### Survey of crystals that contain fluorine: effective electron mass, minimum direct gap and formation energy

This table gives calculated effective electron mass, minimum direct gap and formation energy for 8 crystals that contain fluorine. The method is PBE, and the program is Quantum ESPRESSO 7.5.

| crystal | electron mass (mₑ) | minimum direct gap (eV) | formation energy (eV/atom) |
|---|---|---|---|
| LaTaN2F2 (Cmc2_1) | 1.41 | 2.60 | -2.19 |
| Ca2PbF6 (P-3m1) | 0.75 | 5.04 | -3.40 |
| NaBF4 (Cmcm) | 0.64 | 7.98 | -2.94 |
| Rb2BaZnF6 (P4/mmm) | 0.58 | 4.07 | -2.84 |
| AgHF2 (R-3m) | 0.58 | 1.69 | -1.31 |
| LiMgAlF6 (P-31c) | 0.57 | 7.63 | -3.46 |
| BaCa2F6 (Immm) | 0.53 | 6.83 | -3.86 |
| Cd3Br4F2 (I4/mmm) | 0.27 | 1.68 | -1.27 |

Sorting by effective electron mass leaves the minimum direct gap without a recognisable pattern. The largest effective electron mass belongs to LaTaN2F2 (1.41 mₑ), the smallest effective electron mass to Cd3Br4F2 (0.27 mₑ). AgHF2 and LiMgAlF6 have nearly the same effective electron mass, 0.58 mₑ and 0.57 mₑ, but clearly different minimum direct gaps: 1.69 eV and 7.63 eV.